## Table of band gap and effective hole mass for crystals that contain lead

The values in this table are band gap and effective hole mass for 6 crystals that contain lead, calculated in PySCF at the PBE level. All structures used here come from an earlier relaxation with r2SCAN. The mean atomic mass column comes from the chemical formula alone, not from the calculations.

```
crystal	structure	band gap (eV)	hole mass (mₑ)	mean atomic mass (u)
CsPbBr3	cubic perovskite	1.8	0.17	116.0
CsPbBr3	Pnma	2.9	1.59	116.0
PbS	rock salt	0.3	0.11	119.6
Pb3SeS2	I4/mmm	0.4	0.13	127.4
SnPb2Te2S	Cm	0.4	0.17	136.7
Pb4Te2SeS	Pmm2	0.4	0.11	149.4
```

Looking at the band gap, the range runs from 0.3 eV for PbS up to 2.9 eV for CsPbBr3 (Pnma). On the whole, the band gap rises along with the effective hole mass: where the effective hole mass is larger, the band gap is usually larger too.